### Computed volume per atom, transverse speed of sound and elastic constant C12 across crystals of four elements

Table of volume per atom, transverse speed of sound and elastic constant C12, calculated with MACE-MPA-0 in MACE, covering 10 crystals of four elements.

| crystal | structure | volume per atom (Å³) | transverse speed of sound (km/s) | C12 (GPa) |
|---|---|---|---|---|
| SnPb2SeS2 | P3m1 | 27.49 | 1.7 | 29 |
| GaIn3Sb2As2 | P3m1 | 31.54 | 1.9 | 36 |
| SrIn2SbP | P6_3mc | 30.97 | 2.0 | 23 |
| Ta2CuHgO6 | R32 | 12.34 | 2.3 | 74 |
| HfNiBi2O6 | R3 | 13.61 | 2.3 | 114 |
| Ca6SiBiN2 | Fm-3m | 23.73 | 3.1 | 28 |
| Sr2ZrHfO6 | P4mm | 14.57 | 3.1 | 79 |
| Ba2LuNbO6 | Fm-3m | 15.10 | 3.4 | 80 |
| TaNb3SiC3 | P3m1 | 12.58 | 3.8 | 176 |
| TiNbCN | P4mm | 10.56 | 4.8 | 261 |

There is a general tendency here for a larger volume per atom to go with a lower elastic constant C12. GaIn3Sb2As2 goes against this: its volume per atom is larger than that of Ca6SiBiN2 (31.54 Å³ against 23.73 Å³), yet its elastic constant C12 of 36 GPa is higher than the 28 GPa of Ca6SiBiN2.